### Surface energy, mean nearest-neighbour distance and work function across a set of films that contain platinum

Using VASP at the PBE level, we computed the surface energy, mean nearest-neighbour distance and work function of 10 films that contain platinum. The table collects these results.

```
crystal        crystal structure    film  surface energy (J/m²)  mean nearest-neighbour distance (Å)  work function (eV)
PtSn2(111)              fluorite  11.3 Å                  0.475                                 2.79               4.116
AuPt3(111)            Cu3Au type   4.6 Å                  1.278                                 2.78               5.599
PdPt(100)                   C2/m   4.6 Å                  1.453                                 2.76               5.456
Pd3Pt2(100)                 C2/m  12.1 Å                  1.547                                 2.73               5.108
LaPtGe(110)               I4_1md   6.1 Å                  0.968                                 2.64               3.519
NiPt(11-20)                 R-3m   5.4 Å                  2.010                                 2.53               5.008
Fe3Co2Pt(110)             P4/mmm   7.8 Å                  2.216                                 2.45               4.826
Na2PtO2(010)                Immm   7.0 Å                  0.686                                 2.15               3.082
PtIrO4(100)              P-42_1m   6.9 Å                  1.406                                 1.97               6.639
MgPtO2(11-20)               R-3m   4.5 Å                  0.919                                 1.95               4.438
```

Sorting the crystals by work function does not bring any order into the mean nearest-neighbour distance. No crystal in the table exceeds PtSn2(111) in mean nearest-neighbour distance (2.79 Å), and none falls below MgPtO2(11-20) (1.95 Å).